### Calculated shear modulus, transverse speed of sound and volume per atom for crystals of space group P6_3/mmc

For 12 crystals of space group P6_3/mmc, the shear modulus, transverse speed of sound and volume per atom given here were computed at the SevenNet-0 level using SevenNet.

| crystal | shear modulus (GPa) | transverse speed of sound (km/s) | volume per atom (Å³) |
|---|---|---|---|
| Ca3BPO3 | 35.9 | 3.7 | 16.7 |
| BaTiTe3 | 3.3 | 0.8 | 32.1 |
| Al | 22.6 | 2.9 | 16.5 |
| Zr2GaC | 42.1 | 2.6 | 17.4 |
| Zn2In2O5 | 40.6 | 2.6 | 13.5 |
| Zr2CO | 74.3 | 3.3 | 12.8 |
| Zn2Ga2O5 | 45.4 | 2.8 | 11.4 |
| YInCd2O5 | 32.4 | 2.3 | 15.7 |
| GaBiO3 | 42.2 | 2.3 | 13.8 |
| ScAlCd4O7 | 25.1 | 2.1 | 14.4 |
| WMo2N3 | 130.5 | 3.4 | 10.2 |
| Zn2Al2O5 | 54.0 | 3.4 | 10.6 |

In general, the volume per atom falls as the shear modulus rises, though not in every case. The trend does not hold for Zr2GaC and ScAlCd4O7. Although the shear modulus of Zr2GaC is higher (42.1 GPa compared with 25.1 GPa), its volume per atom of 17.4 Å³ is larger than the 14.4 Å³ of ScAlCd4O7. Replacing one element by the next one down its group lowers the shear modulus at each step: Zn2Al2O5 54.0 GPa, Zn2Ga2O5 45.4 GPa, Zn2In2O5 40.6 GPa.